Calculated electron affinity, band gap and ionisation energy for films with (010) faces

The table lists 15 films with (010) faces with their electron affinity, band gap and ionisation energy. All values were calculated with HSE06@PBE in GPAW. Each structure had first been relaxed with a different method, PBEsol.

| crystal | crystal structure | film | electron affinity (eV) | band gap (eV) | ionisation energy (eV) |
|---|---|---|---|---|---|
| Ge2SnTe3(010) | Cm | 6.4 Å | 3.9 | 0.9 | 4.781 |
| Ga5SbAs4(010) | Imm2 | 10.2 Å | 4.0 | 0.9 | 4.876 |
| NaLiS2(010) | C2/m | 6.9 Å | 3.2 | 2.0 | 5.219 |
| Ga3SbAs2(010) | Cc | 3.6 Å | 3.3 | 2.2 | 5.503 |
| Si3GeBr(010) | – | 13 Å, H-capped, Br at the surface | 4.5 | 1.1 | 5.579 |
| AlIn4As2P3(010) | Cm | 6.2 Å | 4.5 | 1.1 | 5.593 |
| Al2InAs2P(010) | Cm | 6.1 Å | 4.7 | 1.0 | 5.718 |
| LiYO2(010) | P2_1/c | 9.1 Å | 1.4 | 4.4 | 5.787 |
| Al2In3As2P3(010) | Cm | 4.1 Å | 3.4 | 2.5 | 5.880 |
| Ga3AlN4(010) | Cm | 4.7 Å | 3.7 | 2.7 | 6.410 |
| Ga3InN4(010) | Cm | 6.5 Å | 4.1 | 2.3 | 6.424 |
| Y2HfSiO7(010) | Cm | 9.2 Å | 1.5 | 5.5 | 6.978 |
| GeSnO4(010) | Cmmm | 13.1 Å | 6.3 | 2.5 | 8.787 |
| HfGeO4(010) | P2_1/m | 3.9 Å | 2.7 | 6.3 | 9.034 |
| CaF2(010) | Pnma | 8.9 Å | 0.9 | 8.5 | 9.487 |

The ionisation energy and the band gap tend to rise together. Where the ionisation energy is higher, the band gap is mostly larger too. Al2InAs2P(010) is an exception. Its ionisation energy is higher than that of NaLiS2(010) (5.718 eV against 5.219 eV). Yet its band gap, 1.0 eV, is smaller than that of NaLiS2(010), 2.0 eV.

Ga3InN4(010) is a further exception. Its ionisation energy is higher than that of LiYO2(010), 6.424 eV against 5.787 eV. Yet its band gap is smaller, 2.3 eV against 4.4 eV. Consider the 4 crystals that contain oxygen. Their mean band gap is 4.7 eV. The remaining crystals average 2.3 eV.